Ionisation energy, minimum direct gap and electron affinity of films that contain caesium

The table below holds the ionisation energy, minimum direct gap and electron affinity for 6 films that contain caesium. All values are computed with LDA in CP2K 2026.2. The structures used here had already been relaxed with PBE.

```
crystal           crystal structure    film  ionisation energy (eV)  minimum direct gap (eV)  electron affinity (eV)
Cs2SnI6(111)                  Fm-3m  20.9 Å                     5.9                     0.17                    5.73
CsRbGeF6(110)                 F-43m  12.7 Å                     8.4                     5.60                    2.75
Cs2SnCl6(111)                 Fm-3m   6.2 Å                     7.0                     2.69                    4.29
Cs2KScCl6(110)                Fm-3m  15.7 Å                     6.7                     3.64                    3.02
CsTlICl(110)                   P4mm   3.5 Å                     5.1                     2.82                    2.30
Cs2Rb2Se3S3(010)                 Cm   8.0 Å                     4.3                     1.06                    3.28
```

- Crystals with a larger minimum direct gap mostly have a smaller electron affinity.
- CsRbGeF6(110) has a larger minimum direct gap than CsTlICl(110) (5.60 eV against 2.82 eV), yet its electron affinity is larger (2.75 eV against 2.30 eV).
- Of all the crystals here, CsRbGeF6(110) has the largest minimum direct gap (5.60 eV) and Cs2SnI6(111) the smallest minimum direct gap (0.17 eV).